The table lists elastic constant C33, Debye temperature and Young's modulus for 10 crystals of space group P3m1, all calculated with SevenNet-l3i5 in SevenNet.

| crystal | C33 (GPa) | elastic Debye temperature (K) | Young's modulus (GPa) |
|---|---|---|---|
| NbVSi3C5 | 328 | 594 | 179.76 |
| TiAl2W3C2 | 284 | 346 | 170.09 |
| CoNiSbAs | 204 | 266 | 90.06 |
| Zn2SeS | 114 | 276 | 65.20 |
| MnZnSO | 90 | 276 | 50.77 |
| Zn4TeSeS2 | 104 | 231 | 49.59 |
| Cd4SeS3 | 82 | 199 | 41.42 |
| Cd2SeS | 80 | 191 | 40.52 |
| Hg4SeS3 | 74 | 147 | 35.30 |
| Hg2SeS | 71 | 142 | 33.90 |

The Debye temperature ranged from 142 K for Hg2SeS to 594 K for NbVSi3C5. In most pairs of crystals, the one with the higher Debye temperature also had the higher Young's modulus. The comparison of MnZnSO with CoNiSbAs ran the other way. With 276 K against 266 K, MnZnSO had the higher Debye temperature, yet its Young's modulus of 50.77 GPa was lower than the 90.06 GPa of CoNiSbAs. Crystals that contain sulfur, 7 in all, averaged 209 K in Debye temperature, against 402 K for the remaining ones. With one element moving down its group, as in Zn2SeS 276 K, Cd2SeS 191 K, Hg2SeS 142 K, the Debye temperature fell every time.